### Computed minimum direct gap, density and effective electron mass across crystals that contain oxygen

Collected below are 8 crystals that contain oxygen and their minimum direct gap, density and effective electron mass, each value the result of an LDA calculation in CP2K.

| crystal | structure | minimum direct gap (eV) | density (g/cm³) | electron mass (mₑ) |
|---|---|---|---|---|
| Mg3Cd2O5 | Immm | 1.76 | 5.8 | 0.250 |
| Ge2CO6 | C2 | 4.24 | 4.4 | 0.519 |
| ZrGeO4 | Cmmm | 1.28 | 5.8 | 0.376 |
| PbZrO3 | Amm2 | 2.76 | 8.2 | 0.327 |
| ZrTiSn2O6 | Fm-3m | 1.66 | 6.2 | 0.227 |
| In4GeO8 | C2/m | 1.25 | 6.5 | 0.200 |
| ZnSn3O4 | Pmm2 | 1.62 | 6.1 | 0.449 |
| BSbO4 | I-4 | 3.07 | 4.3 | 0.574 |

Where the effective electron mass is larger, the density is mostly lower. PbZrO3 and ZrTiSn2O6 go against this tendency. PbZrO3 has the larger effective electron mass (0.327 mₑ against 0.227 mₑ), yet its density is higher than that of ZrTiSn2O6: 8.2 g/cm³ compared with 6.2 g/cm³. The 3 crystals that contain zirconium have a mean density of 6.7 g/cm³, the others one of 5.4 g/cm³. PbZrO3 tops the list for density with 8.2 g/cm³, while BSbO4 comes last with 4.3 g/cm³.